For 8 crystals that contain zinc I calculated effective hole mass and band gap with PBEsol. The runs were done in SIESTA, and the results are in the table. All calculations use structures relaxed previously with r2SCAN. Mean atomic mass comes from the formula alone, not from the calculations.

| crystal | mean atomic mass (u) | hole mass (mₑ) | band gap (eV) |
|---|---|---|---|
| MgZnCd2Te4 (Pm) | 103 | 0.22 | 1.03 |
| Mg3Zn4Cd2Se9 (Cm) | 71 | 0.29 | 1.40 |
| Mg3Zn5CdSe9 (P31m) | 68 | 0.30 | 1.49 |
| ZnCd2S3 (Imm2) | 64 | 0.32 | 1.36 |
| MgZn7Se2S6 (P3m1) | 52 | 0.42 | 1.73 |
| ZnSiO3 (Imm2) | 28 | 0.97 | 2.65 |
| Mg4Zn3O7 (C2/m) | 29 | 1.39 | 2.31 |
| ZnSiO3 (R3c) | 28 | 2.05 | 3.88 |

Sorting by mean atomic mass roughly reverses the order by effective hole mass, with a higher mean atomic mass usually meaning a smaller effective hole mass. The tendency breaks for Mg4Zn3O7 and ZnSiO3 (Imm2). Although the mean atomic mass of Mg4Zn3O7 (29 u) is higher than that of ZnSiO3 (Imm2) (28 u), the effective hole mass of Mg4Zn3O7 (1.39 mₑ) is larger than that of ZnSiO3 (Imm2) (0.97 mₑ). The 3 crystals that contain oxygen have a mean effective hole mass of 1.47 mₑ, the rest a mean of 0.31 mₑ. The effective hole mass of ZnSiO3 (R3c) is the largest in the set (2.05 mₑ), and that of MgZnCd2Te4 is the smallest (0.22 mₑ).